## Computed lattice parameter a and Fermi velocity of crystals of space group P4/mmm that contain nitrogen

Here are 7 crystals of space group P4/mmm that contain nitrogen with their lattice parameter a and Fermi velocity, calculated with PBE using ABINIT 10.8.3.

```
crystal  a (Å)  mean Fermi velocity (×10⁵ m/s)
TaNbN2    3.13                           8.207
ZrTiN2    3.15                           7.206
ZrMoN2    3.16                           4.980
TiInCN    3.16                           5.173
CrInCN    3.19                           3.766
ZrHfN2    3.23                          10.096
ZrInCN    3.28                           7.313
```

ZrInCN has the largest lattice parameter a in the table, at 3.28 Å, and TaNbN2 the smallest, at 3.13 Å. Between the lattice parameter a and the Fermi velocity there is no clear connection in these results. On average, the lattice parameter a is 3.21 Å for the 4 crystals that contain zirconium and 3.16 Å for the others.